We calculated the band gaps of 21 crystals that contain cadmium with PBE0@PBE, using GPAW, and collected the results in the table below. Structural relaxation had been performed beforehand with PBEsol. Unlike the other columns, the mean atomic mass was derived from the formula rather than calculated.

| crystal | structure | band gap (eV) | mean atomic mass (u) |
|---|---|---|---|
| Cd4TeS3 | Cm | 1.9 | 84.18 |
| Cd3Te2Se | Cm | 2.0 | 111.90 |
| Cd4Te3S | P-43m | 2.1 | 108.06 |
| Cd6Te5S | P31m | 2.1 | 112.04 |
| Zn2Cd4Te5Se | Pmm2 | 2.2 | 108.11 |
| CdS | NiAs type | 2.3 | 72.23 |
| MgCd3O4 | Amm2 | 2.3 | 53.19 |
| Cd2P3I | C2/c | 2.4 | 74.11 |
| ZnCdTe2 | Pmc2_1 | 2.5 | 108.25 |
| Cd5SeS4 | Imm2 | 2.5 | 76.93 |
| Cs2Cd2Br3F3 | R-3m | 2.7 | 78.73 |
| MgCdO2 | P-4m2 | 3.2 | 42.18 |
| CdSnO3 | Pnma | 3.2 | 55.82 |
| Mg2Zn3CdO6 | Pmmm | 3.3 | 37.76 |
| MgCd2S3 | Imm2 | 3.4 | 57.55 |
| Cs2CdPbBr3Cl3 | R-3m | 3.6 | 93.15 |
| Mg3CdO4 | Amm2 | 4.0 | 31.17 |
| Mg3CdS4 | P-43m | 4.5 | 39.20 |
| CdAl2O4 | spinel | 5.1 | 32.91 |
| CdPtF6 | R-3 | 5.1 | 52.68 |
| CaCdS2O8 | Amm2 | 6.3 | 28.72 |

- Among these crystals, the band gap was largest for CaCdS2O8, with 6.3 eV, and smallest for Cd4TeS3, with 1.9 eV.
- A larger band gap was, as a rule, accompanied by a lower mean atomic mass.
- One deviation concerned Cs2CdPbBr3Cl3 and MgCd3O4. Although Cs2CdPbBr3Cl3 had the larger band gap, with 3.6 eV against 2.3 eV, its mean atomic mass (93.15 u) was higher than that of MgCd3O4 (53.19 u).
- The mean band gap was 2.1 eV among the 6 crystals that contain tellurium and 3.6 eV among the others.